## Comparing crystals that contain selenium by Poisson's ratio and formation energy

For 8 crystals that contain selenium, the table gives the Poisson's ratio and formation energy as calculated with LDA. The calculations were run in SIESTA.

| crystal | structure | Poisson's ratio | formation energy (eV/atom) |
|---|---|---|---|
| ZrSeS | P3m1 | 0.217 | −1.6147 |
| CaMg3Se4 | Pm-3m | 0.225 | −1.5189 |
| CsLiSe | P4/nmm | 0.254 | −1.3856 |
| TiSe2 | CdI2 type | 0.232 | −1.1978 |
| LiAl2AgSe4 | I-4 | 0.351 | −0.8451 |
| In2SeS | C2/m | 0.293 | −0.5917 |
| Sn3SeS2 | P-3m1 | 0.264 | −0.5674 |
| Cd5Se4S | R3m | 0.382 | −0.5497 |

As a general tendency, the Poisson's ratio and the formation energy rise together: crystals whose Poisson's ratio is higher usually have a higher formation energy. This does not hold for LiAl2AgSe4 and Sn3SeS2. Although LiAl2AgSe4 has the higher Poisson's ratio of the two (0.351 against 0.264), its formation energy is lower, at −0.8451 eV/atom against −0.5674 eV/atom. The two ends of the formation energy column are Cd5Se4S, whose value of −0.5497 eV/atom is the highest, and ZrSeS, whose value of −1.6147 eV/atom is the lowest.